**Table of mean nearest-neighbour distance and bulk modulus for crystals with the rock-salt structure**

The table lists the mean nearest-neighbour distance and bulk modulus of 6 crystals with the rock-salt structure, calculated with PBEsol in VASP.

```json
[
  {"crystal": "TlBr", "mean nearest-neighbour distance (Å)": 3.2795, "bulk modulus (GPa)": 21},
  {"crystal": "InSb", "mean nearest-neighbour distance (Å)": 3.0188, "bulk modulus (GPa)": 57},
  {"crystal": "GeTe", "mean nearest-neighbour distance (Å)": 2.9533, "bulk modulus (GPa)": 57},
  {"crystal": "MnS", "mean nearest-neighbour distance (Å)": 2.4750, "bulk modulus (GPa)": 62},
  {"crystal": "GeS", "mean nearest-neighbour distance (Å)": 2.6683, "bulk modulus (GPa)": 72},
  {"crystal": "CoS", "mean nearest-neighbour distance (Å)": 2.2974, "bulk modulus (GPa)": 176}
]
```

In most cases, the higher the bulk modulus, the smaller the mean nearest-neighbour distance. Exceptions exist. One is GeS, whose bulk modulus of 72 GPa is higher than the 62 GPa of MnS, while its mean nearest-neighbour distance of 2.6683 Å is larger than the 2.4750 Å of MnS. The largest mean nearest-neighbour distance in the table belongs to TlBr (3.2795 Å), the smallest mean nearest-neighbour distance to CoS (2.2974 Å).